## Crystals that contain bromine compared by minimum direct gap and Poisson's ratio

The table below lists the minimum direct gap and Poisson's ratio of 8 crystals that contain bromine. I calculated all values with WC in SIESTA.

```
crystal	minimum direct gap (eV)	Poisson's ratio
CsBr (CsCl type)	4.681	0.24
Cs2BrCl (Heusler)	4.926	0.26
Cs2IBr (Heusler)	4.219	0.29
CsBr (rock salt)	4.596	0.29
Cs2AgAsBr6 (Fm-3m)	1.768	0.32
Tl2BrCl (R-3m)	2.041	0.35
LiAg2Br3 (Cmmm)	2.778	0.37
In2BrCl (R-3m)	0.988	0.38
```

The Poisson's ratio and the minimum direct gap largely move against each other: the higher the one, the smaller the other, as a rule. The tendency does not hold for LiAg2Br3 compared with Cs2AgAsBr6. Although the Poisson's ratio of LiAg2Br3 is higher (0.37 against 0.32), its minimum direct gap, 2.778 eV, is larger than the 1.768 eV of Cs2AgAsBr6. On average, the minimum direct gap is 4.038 eV for the 5 crystals that contain caesium and 1.936 eV for the rest. The largest minimum direct gap in the table belongs to Cs2BrCl, at 4.926 eV, and the smallest to In2BrCl, at 0.988 eV.